# Crystals of space group P3m1: Poisson's ratio, Debye temperature, shear modulus and volume per atom

The following table contains the Poisson's ratio, Debye temperature, shear modulus and volume per atom of 9 crystals of space group P3m1. All values are calculated, using PET-OMAD-S in UPET.

```
crystal	Poisson's ratio	elastic Debye temperature (K)	shear modulus (GPa)	volume per atom (Å³)
Ti5NbAl2C4	0.203	693	114.85	12.54
TaV5CN5	0.279	690	149.77	8.89
Al2InP3	0.293	394	36.40	22.02
ZnBeCdTe3	0.311	208	20.34	27.99
In6Sb2AsP3	0.311	225	22.60	28.75
YAlGaN3	0.340	530	71.99	10.63
MgCdHgS3	0.378	204	15.28	24.16
TaGeSnC	0.386	222	26.55	17.96
Sc2CS	0.404	302	16.60	19.50
```

A higher Debye temperature generally goes together with a higher shear modulus in this table. Sc2CS and TaGeSnC run against this tendency. Sc2CS has the higher Debye temperature of the two (302 K against 222 K), yet its shear modulus is lower (16.60 GPa against 26.55 GPa). Of the crystals in the table, TaV5CN5 has the highest shear modulus (149.77 GPa) and MgCdHgS3 the lowest (15.28 GPa). Taking the 4 crystals that contain carbon as a group gives a mean shear modulus of 76.94 GPa, compared with 33.32 GPa for the rest of the table.